# Maximum gap near the Fermi level and change in volume per atom across point defects in crystals that contain silicon

Here are calculated maximum gap near the Fermi level and change in volume per atom for 6 point defects in crystals that contain silicon. The calculations were done with PBEsol in the unnamed code.

```json
[
  {"crystal": "Mg2SiO4", "crystal structure": "P-3m1", "defect": "25% In", "max. gap near the Fermi level (eV)": 3.622, "change in volume (%)": 4.050},
  {"crystal": "Ca2SiO4", "crystal structure": "I4/mmm", "defect": "Sb-doped, cell of 35 atoms", "max. gap near the Fermi level (eV)": 2.743, "change in volume (%)": 7.227},
  {"crystal": "SrSiO3", "crystal structure": "cubic perovskite", "defect": "Sn-doped, cell of 40 atoms", "max. gap near the Fermi level (eV)": 2.538, "change in volume (%)": 4.507},
  {"crystal": "Si3N4", "crystal structure": "P6_3/m", "defect": "8.33% Nb", "max. gap near the Fermi level (eV)": 2.237, "change in volume (%)": 3.544},
  {"crystal": "HfSiC2", "crystal structure": "P6_3mc", "defect": "Al-doped, +0.8% biaxial strain in the (0001) plane, cell of 32 atoms", "max. gap near the Fermi level (eV)": 1.070, "change in volume (%)": 0.281},
  {"crystal": "Cu2SiS3", "crystal structure": "Cmc2_1", "defect": "Cd-doped, cell of 36 atoms", "max. gap near the Fermi level (eV)": 0.562, "change in volume (%)": 2.422}
]
```

Sorting by maximum gap near the Fermi level puts the crystals roughly, but not exactly, in order of rising change in volume per atom. Mg2SiO4 with 25% In does not fit the trend. Compared with Sb-doped Ca2SiO4, its maximum gap near the Fermi level is larger (3.622 eV against 2.743 eV), while its change in volume per atom is smaller (4.050 % against 7.227 %).